## Crystals of space group P3m1: minimum direct gaps

Below you'll find 8 crystals of space group P3m1 with their minimum direct gaps. These are calculated values. The method was LDA, run in FLEUR. The geometries come from an earlier relaxation with PBEsol. That is not the method behind the values here. The mean atomic mass is not a result of the calculations. It follows from the formula.

```
crystal,mean atomic mass (u),minimum direct gap (eV)
MgGeN2,31.24,0.2
Mg3HgTe3S,86.05,0.5
Al5InSb6,81.69,0.7
Al5InAs6,58.27,0.9
ZrGeC2,46.97,1.2
Ca2SbCl,59.34,1.2
MgCdSeS,61.94,1.5
Al5InP6,36.30,1.9
```

The largest minimum direct gap belongs to Al5InP6, with 1.9 eV. The smallest belongs to MgGeN2, with 0.2 eV. Sorting by minimum direct gap doesn't bring the mean atomic mass into any clear order. Moving one element down its group, we get Al5InP6 1.9 eV, Al5InAs6 0.9 eV, Al5InSb6 0.7 eV. The minimum direct gap is lower at each step.